Crystals that contain cobalt: density of states near the Fermi level and degree of spin polarisation near the Fermi level

The table below lists density of states near the Fermi level and degree of spin polarisation near the Fermi level for 8 crystals that contain cobalt, calculated with PBEsol in VASP 6.6.1.

```
crystal            DOS within 0.2 eV of the Fermi level (states/eV per atom)  degree of spin polarisation (%)
ZrCo2SnH6 (Amm2)                                                       0.489                                8
RbKCo2O3 (R-3m)                                                        0.493                               22
CaCo2AsP (I4mm)                                                        0.567                               26
MnFeCo4Ni2 (P3m1)                                                      1.154                               29
Co3Si2Ge (Cmmm)                                                        0.848                               48
Co3Au3Sb2 (P4mm)                                                       0.982                               48
Co3Ag3Sn2 (P4mm)                                                       1.168                               63
LaCoO3 (Imma)                                                          0.738                               67
```

The highest degree of spin polarisation near the Fermi level in the table belongs to LaCoO3 (67 %), the lowest to ZrCo2SnH6 (8 %). In most pairs of crystals, the one with the higher density of states near the Fermi level also has the higher degree of spin polarisation near the Fermi level. Compare MnFeCo4Ni2 and LaCoO3: density of states near the Fermi level 1.154 states/eV per atom and 0.738 states/eV per atom, degree of spin polarisation near the Fermi level 29 % and 67 %. Here the crystal with the higher density of states near the Fermi level has the lower degree of spin polarisation near the Fermi level, against the trend.